For 12 point defects in crystals that contain niobium, the table gives the outward shift of the neighbours, density of states near the Fermi level and defect formation energy as calculated with LDA. The calculations were run in VASP 6.6.1.

| crystal | crystal structure | defect | mean outward shift of neighbours (Å) | DOS within 0.4 eV of the Fermi level (states/eV per atom) | defect formation energy (eV) |
|---|---|---|---|---|---|
| NbPt2Si3 | Pmc2_1 | Nb-on-Pt antisite (5-fold site), cell of 24 atoms | 0.09 | 0.348 | 2.4 |
| Ta3Nb2C5 | C2/m | C vacancy (site 1 of 3), cell of 29 atoms | 0.08 | 0.348 | 0.4 |
| Ti3NbC4 | R-3m | C vacancy (next to 3 Nb and 3 Ti), cell of 31 atoms | 0.06 | 0.258 | 0.8 |
| NbAlN2 | R-3m | N vacancy, cell of 27 atoms | 0.05 | 0.253 | 3.7 |
| TaNbC2 | P-6m2 | Nb vacancy, cell of 31 atoms | 0.04 | 0.342 | 5.1 |
| NbSi2 | I4/mmm | Si vacancy, cell of 26 atoms | 0.02 | 0.421 | 3.2 |
| TiNbAl6 | C2/m | Nb-on-Al antisite (next to 8 Al, 3 Nb and 1 Ti), cell of 24 atoms | 0.00 | 0.375 | 1.7 |
| NbReB4 | P-6m2 | Nb vacancy, cell of 47 atoms | -0.01 | 0.315 | 5.0 |
| TaNbVN3 | P3m1 | V-on-Ta antisite, cell of 24 atoms | -0.03 | 0.166 | 0.1 |
| Ta2NbAl9 | C2/m | Al vacancy (site 2 of 4), cell of 23 atoms | -0.05 | 0.374 | 2.8 |
| TiNbCo4 | F-43m | Co vacancy, cell of 23 atoms | -0.05 | 1.405 | 2.3 |
| NbSiC2 | P3m1 | C vacancy (next to 4 Nb), cell of 31 atoms | -0.20 | 0.264 | 0.3 |

Comparing the defect formation energy with the outward shift of the neighbours, there is no clear relation between them for this set of crystals. All defects here are neutral. Their energies refer to atoms exchanged with the pure elements.